**Crystals that contain germanium: maximum zone-centre phonon frequency without LO shift, minimum optical phonon frequency and bulk modulus**

The following table gathers the maximum zone-centre phonon frequency without LO shift, minimum optical phonon frequency and bulk modulus of 8 crystals that contain germanium. All values come from calculations with PET-MAD-S 1.6, carried out in UPET.

```
crystal     structure  max. phonon at Γ, no LO shift (cm⁻¹)  min. optical phonon at Γ (cm⁻¹)  bulk modulus (GPa)
K4GeCS6         P-62m                                   903                            31.35                22.1
HfWSiGeO8         P-1                                   850                           119.81               262.9
MgGa2GeN4        Pmm2                                   775                           144.04               162.4
Ta2Si2Ge3C       Cmm2                                   751                            37.61                92.7
GePb5C2           R3m                                   642                            12.31                39.2
LaPt2SiGe        Pmm2                                   302                            49.02               121.4
Ge2SnTe2S          Cm                                   223                            57.21                26.3
LuCdGe         P6_3mc                                   181                            42.18                75.9
```

On the whole, crystals with a higher minimum optical phonon frequency also tend to have a higher bulk modulus, although the trend is not without exceptions. Looking closely, Ge2SnTe2S and Ta2Si2Ge3C do not fit the pattern. The minimum optical phonon frequency is 57.21 cm⁻¹ for Ge2SnTe2S and 37.61 cm⁻¹ for Ta2Si2Ge3C, while the bulk modulus is 26.3 GPa for Ge2SnTe2S and 92.7 GPa for Ta2Si2Ge3C, so the bulk modulus of Ge2SnTe2S is lower. The bulk modulus ranges from 22.1 GPa for K4GeCS6 up to 262.9 GPa for HfWSiGeO8. If we separate out the 3 crystals that contain silicon, their mean bulk modulus comes to 159.0 GPa, compared with 65.2 GPa for the others.